Computed densities of states near the Fermi level for crystals that contain nitrogen

The densities of states near the Fermi level shown here for 11 crystals that contain nitrogen come from vdW-DF2 calculations run in SIESTA. For the structures, we relied on a prior relaxation with PBE. The mean atomic mass column comes straight from the chemical formula, not from the calculations.

```json
[
  {"crystal": "Ga2PN", "structure": "P3m1", "mean atomic mass (u)": 46.1, "DOS within 0.2 eV of the Fermi level (states/eV per atom)": 0.085},
  {"crystal": "HfN", "structure": "NiAs type", "mean atomic mass (u)": 96.2, "DOS within 0.2 eV of the Fermi level (states/eV per atom)": 0.267},
  {"crystal": "VWN2", "structure": "P6_3/mmc", "mean atomic mass (u)": 65.7, "DOS within 0.2 eV of the Fermi level (states/eV per atom)": 0.277},
  {"crystal": "VMoN2", "structure": "P6_3/mmc", "mean atomic mass (u)": 43.7, "DOS within 0.2 eV of the Fermi level (states/eV per atom)": 0.297},
  {"crystal": "Zr2HfTiN4", "structure": "Imm2", "mean atomic mass (u)": 58.1, "DOS within 0.2 eV of the Fermi level (states/eV per atom)": 0.302},
  {"crystal": "NbVN2", "structure": "P6_3/mmc", "mean atomic mass (u)": 43.0, "DOS within 0.2 eV of the Fermi level (states/eV per atom)": 0.309},
  {"crystal": "Zr2HfN3", "structure": "P-3m1", "mean atomic mass (u)": 67.2, "DOS within 0.2 eV of the Fermi level (states/eV per atom)": 0.318},
  {"crystal": "Zr4HfCN4", "structure": "R3m", "mean atomic mass (u)": 61.1, "DOS within 0.2 eV of the Fermi level (states/eV per atom)": 0.321},
  {"crystal": "HfTaN2", "structure": "P-6m2", "mean atomic mass (u)": 96.9, "DOS within 0.2 eV of the Fermi level (states/eV per atom)": 0.336},
  {"crystal": "Ti2CN", "structure": "R-3m", "mean atomic mass (u)": 30.4, "DOS within 0.2 eV of the Fermi level (states/eV per atom)": 0.352},
  {"crystal": "Zr2NbN3", "structure": "I4/mmm", "mean atomic mass (u)": 52.9, "DOS within 0.2 eV of the Fermi level (states/eV per atom)": 0.412}
]
```

In this table, the density of states near the Fermi level and the mean atomic mass don't seem to be related in any clear way. Among these, Zr2NbN3 has the highest density of states near the Fermi level (0.412 states/eV per atom) and Ga2PN has the lowest density of states near the Fermi level (0.085 states/eV per atom).